### A survey of mean nearest-neighbour distance and density in crystals that contain zinc

Listed below are 9 crystals that contain zinc together with their mean nearest-neighbour distance and density, as calculated with PET-OMat-S in UPET. The mean atomic mass is included for reference. It comes from the formula, not from the calculations.

| crystal | structure | mean atomic mass (u) | mean nearest-neighbour distance (Å) | density (g/cm³) |
|---|---|---|---|---|
| ZnCo4NiS8 | F-43m | 44 | 2.2451 | 4.791 |
| ZnIn2SnP4 | I-42m | 67 | 2.4746 | 4.495 |
| Zn5TeSe4 | I-4m2 | 77 | 2.5124 | 5.164 |
| Zn3HgSe4 | Cm | 89 | 2.5135 | 5.841 |
| ZnCd5Se6 | P3m1 | 92 | 2.6347 | 5.285 |
| Zn3HgTe3S | Pmm2 | 101 | 2.5506 | 5.855 |
| ZnCd2Te3 | P3m1 | 112 | 2.7725 | 5.470 |
| ZnCd4Te5 | Imm2 | 115 | 2.7927 | 5.485 |
| Zn4CdAu2Pt | R-3m | 120 | 2.6687 | 12.205 |

The density spans a range from 4.495 g/cm³ for ZnIn2SnP4 to 12.205 g/cm³ for Zn4CdAu2Pt. As a rule, crystals with a higher density also tend to have a higher mean atomic mass, though the tendency is not strict. A counterexample is provided by Zn3HgSe4 and ZnCd2Te3. With a density of 5.841 g/cm³, Zn3HgSe4 lies above ZnCd2Te3 at 5.470 g/cm³, but its mean atomic mass, at 89 u, is lower than the 112 u found for ZnCd2Te3. Why is ZnCd2Te3 less dense than Zn3HgSe4 when its atoms are heavier? They take up more room, 34.1 Å³ per atom against 25.3 Å³, and since density is mass over volume, that settles it. For Zn3HgTe3S and ZnCd4Te5, the density values are 5.855 g/cm³ and 5.485 g/cm³, respectively, so Zn3HgTe3S has the higher density. Its mean atomic mass of 101 u is nevertheless lower than the 115 u of ZnCd4Te5, which again goes against the tendency. One might expect the crystal with heavier atoms to be the denser one. For ZnCd4Te5 and Zn3HgTe3S this is not so, because the volume per atom of ZnCd4Te5, 34.9 Å³, is enough above that of Zn3HgTe3S, 28.8 Å³, to make ZnCd4Te5 the less dense.